Films with (10-10) faces: surface energy and mean nearest-neighbour distance

The table below lists the surface energy and mean nearest-neighbour distance of 13 films with (10-10) faces, all calculated with EAM in LAMMPS.

```
crystal	crystal structure	film	surface energy (J/m²)	mean nearest-neighbour distance (Å)
FeNi(10-10)	R-3m	3.6 Å	1.81	2.4108
Al3CoNi2(10-10)	P-3m1	7.0 Å	2.58	2.4235
AlNi(10-10)	R-3m	6.3 Å	1.71	2.4347
Ni(10-10)	hcp	8.5 Å	1.75	2.4592
NiPt(10-10)	R-3m	4.6 Å	2.54	2.4708
Co(10-10)	hcp	13.0 Å	2.41	2.4738
Al2Co(10-10)	P-3m1	9.5 Å	1.75	2.4895
Al2Cu(10-10)	CdI2 type	7.4 Å	1.24	2.5289
Cu2Ag(10-10)	P-3m1	7.0 Å	1.14	2.5431
Pd(10-10)	P6_3/mmc	7.1 Å	1.27	2.6752
AlAg(10-10)	R-3m	6.7 Å	1.10	2.7727
Ag(10-10)	P6_3/mmc	7.4 Å	0.65	2.8569
Ti(10-10)	hcp	12.7 Å	1.36	2.8871
```

Of all the crystals here, Al3CoNi2(10-10) has the highest surface energy (2.58 J/m²), while Ag(10-10) has the lowest (0.65 J/m²). As a rule, though not without exceptions, the crystals whose surface energy is higher are those whose mean nearest-neighbour distance is smaller. You can see an exception in Co(10-10) and AlNi(10-10): Co(10-10) has the higher surface energy of the two, 2.41 J/m² compared with 1.71 J/m², and still its mean nearest-neighbour distance (2.4738 Å) is larger than that of AlNi(10-10) (2.4347 Å). Grouping the crystals gives the following means for the surface energy: 0.96 J/m² for the 3 that contain silver, and 1.84 J/m² for the remainder.